Crystals of space group P3m1 and their bulk modulus and longitudinal speed of sound

Each row of the table is one of 12 crystals of space group P3m1. The columns give the bulk modulus and longitudinal speed of sound. These are results of r2SCAN calculations in the unnamed plane-wave code.

\begin{tabular}{lrr}
\hline
crystal & bulk modulus (GPa) & longitudinal speed of sound (km/s) \\
\hline
Al2AsP & 83 & 6.888 \\
ScAgS2 & 74 & 4.856 \\
In2AsP & 63 & 4.517 \\
InAlSb2 & 49 & 4.129 \\
ZrCuN2 & 193 & 6.688 \\
GaIn2Sb3 & 46 & 3.779 \\
Al2InSbAs2 & 60 & 4.792 \\
MoSiC2 & 230 & 8.095 \\
Ga3InAs4 & 67 & 4.743 \\
AlGa3In2N6 & 173 & 6.878 \\
Ga2AsP & 80 & 5.616 \\
GaIn2As3 & 61 & 4.365 \\
\hline
\end{tabular}

MoSiC2 has the highest longitudinal speed of sound, with 8.095 km/s. GaIn2Sb3 has the lowest, with 3.779 km/s. The bulk modulus and the longitudinal speed of sound tend to rise together. There may be exceptions. Not every pair follows the trend. For In2AsP, the bulk modulus is 63 GPa and the longitudinal speed of sound is 4.517 km/s. For Al2InSbAs2, they are 60 GPa and 4.792 km/s. So In2AsP has the higher bulk modulus but the lower longitudinal speed of sound. The mean longitudinal speed of sound is 4.743 km/s for the 7 crystals that contain indium. It is 6.429 km/s for the others. In Al2AsP 6.888 km/s, Ga2AsP 5.616 km/s, In2AsP 4.517 km/s, one element moves down its group. The longitudinal speed of sound decreases every time.